**Mean nearest-neighbour distance and formation energy of crystals that contain iron: Calculated Values**

For 17 crystals that contain iron, the mean nearest-neighbour distance and formation energy were calculated with PBEsol using Quantum ESPRESSO 7.5, and the table gives the results.

```
crystal     structure  mean nearest-neighbour distance (Å)  formation energy (eV/atom)
V2FeO6           C2/m                                 1.73                       -2.10
ScFeO3           P4mm                                 1.92                       -2.14
FePdB2         Pmc2_1                                 1.97                       -0.18
Ca2VFeO6       P4/mmm                                 2.00                       -2.49
CaLa2FeO6         R-3                                 2.02                       -2.78
Cr4FeRu3N2     I4/mmm                                 2.03                       -0.14
AlFe3B          Pm-3m                                 2.04                       -0.16
Sc2FeSO3        P-6m2                                 2.08                       -2.30
NbFePb2O6      P4/mmm                                 2.11                       -1.77
FeAs4            C2/c                                 2.32                       -0.13
FeCo        CsCl type                                 2.43                       -0.04
TiFe2        P6_3/mmc                                 2.43                       -0.32
FeCo2Ni          P2/m                                 2.46                       -0.01
FeNi2Pt          Pmma                                 2.46                       -0.14
VAl2Fe4W       P4/mmm                                 2.47                       -0.34
FeOsSb3As          Pm                                 2.48                       -0.06
FeRu             R-3m                                 2.57                        0.18
```

- Where the mean nearest-neighbour distance is larger, the formation energy is usually higher too.
- The tendency fails for Sc2FeSO3 and FePdB2. Although Sc2FeSO3 has the larger mean nearest-neighbour distance, 2.08 Å against 1.97 Å, its formation energy of -2.30 eV/atom is lower than the -0.18 eV/atom of FePdB2.
- The comparison of VAl2Fe4W with FeAs4 gives one more exception. Although VAl2Fe4W has the larger mean nearest-neighbour distance (2.47 Å against 2.32 Å), its formation energy is lower than that of FeAs4 (-0.34 eV/atom against -0.13 eV/atom).
- CaLa2FeO6 and AlFe3B match closely in mean nearest-neighbour distance (2.02 Å, 2.04 Å) yet not in formation energy (-2.78 eV/atom, -0.16 eV/atom).
- The 6 crystals that contain oxygen have a mean formation energy of -2.26 eV/atom, the others one of -0.12 eV/atom.
- FeRu has the highest formation energy, 0.18 eV/atom, while CaLa2FeO6 has the lowest, -2.78 eV/atom.